The table lists surface energy, electron affinity and minimum direct gap for 15 films that contain carbon. All values were calculated with PBE in VASP.

\begin{tabular}{lrrrrr}
\hline
crystal & crystal structure & film & surface energy (J/m²) & electron affinity (eV) & minimum direct gap (eV) \\
\hline
Si3Ge4C(11-20) & P3m1 & 9.5 Å & 0.687 & 4.5 & 0.3 \\
VTlC2(11-20) & R3m & 5.2 Å & 1.179 & 4.3 & 0.4 \\
Si2GeSnC2(010) & Cm & 7.0 Å & 1.127 & 4.5 & 0.5 \\
SiGe2C3(010) & Cm & 6.4 Å & 0.995 & 4.4 & 0.6 \\
HgSnCO(11-20) & R3m & 7.2 Å & 0.926 & 4.7 & 0.7 \\
Si2SnC3(100) & Imm2 & 6.5 Å & 2.260 & 4.7 & 0.8 \\
Si3Ge3SnC(010) & Cm & 3.8 Å & 0.608 & 4.2 & 0.9 \\
Si2Ge2SnC(010) & Cm & 3.7 Å & 0.576 & 4.1 & 0.9 \\
HfTiSi2C4(11-20) & P3m1 & 8.1 Å & 1.449 & 3.1 & 1.0 \\
Ag4GeCS6(010) & Cm & 5.9 Å & 0.087 & 4.6 & 1.0 \\
Sc2SeC(11-20) & R-3m & 3.5 Å & 1.027 & 2.7 & 1.7 \\
Al4C3(10-11) & R-3m & 8.7 Å & 1.457 & 2.8 & 1.8 \\
AlAuC2N4(010) & C2/m & 4.8 Å & 0.181 & 3.2 & 2.6 \\
Na4ZrCO6(100) & C2 & 4.7 Å & 0.521 & 1.7 & 2.7 \\
Si2CN4(100) & Aea2 & 8.3 Å & 1.216 & 2.9 & 3.7 \\
\hline
\end{tabular}

Where the electron affinity is larger, the minimum direct gap is mostly smaller. Si2SnC3(100) does not follow this. Its electron affinity is larger than that of VTlC2(11-20), 4.7 eV against 4.3 eV. Yet its minimum direct gap is larger: 0.8 eV against 0.4 eV.